Density of states near the Fermi level and maximum atomic spin moment for point defects in crystals that contain indium

I calculated the density of states near the Fermi level and maximum atomic spin moment of 6 point defects in crystals that contain indium with r2SCAN, using the unnamed code, and put the results in the table below.

```
crystal   crystal structure                                   defect  DOS within 0.4 eV of the Fermi level (states/eV per atom)  max. spin moment of an atom (μB)
InNi3            Cu3Au type               Pt-doped, cell of 32 atoms                                                        0.7                              0.38
In2Ni9Sb             P4/mmm             In vacancy, cell of 47 atoms                                                        0.8                              0.56
InNi              CsCl type                                   25% Co                                                        0.4                              1.54
In4Co7Au               P2/m               Zn-doped, cell of 24 atoms                                                        0.6                              2.19
In                   I4/mmm  far pair of V dopants, cell of 32 atoms                                                        0.5                              3.08
InPd              CsCl type               Fe-doped, cell of 32 atoms                                                        0.4                              3.37
```

Of all the entries, Fe-doped InPd comes out with the largest maximum atomic spin moment (3.37 μB), while the smallest maximum atomic spin moment belongs to Pt-doped InNi3 (0.38 μB). The maximum atomic spin moment and the density of states near the Fermi level run against each other fairly well: a larger maximum atomic spin moment mostly means a lower density of states near the Fermi level, with some exceptions. One case that doesn't fit is In (far pair of V dopants) compared with InNi with 25% Co. The maximum atomic spin moment of In (far pair of V dopants) is 3.08 μB and that of InNi with 25% Co is 1.54 μB, but the density of states near the Fermi level of In (far pair of V dopants) (0.5 states/eV per atom) is higher than the 0.4 states/eV per atom of InNi with 25% Co. Taking only the 3 crystals that contain nickel, the average maximum atomic spin moment is 0.83 μB. The remaining crystals average 2.88 μB.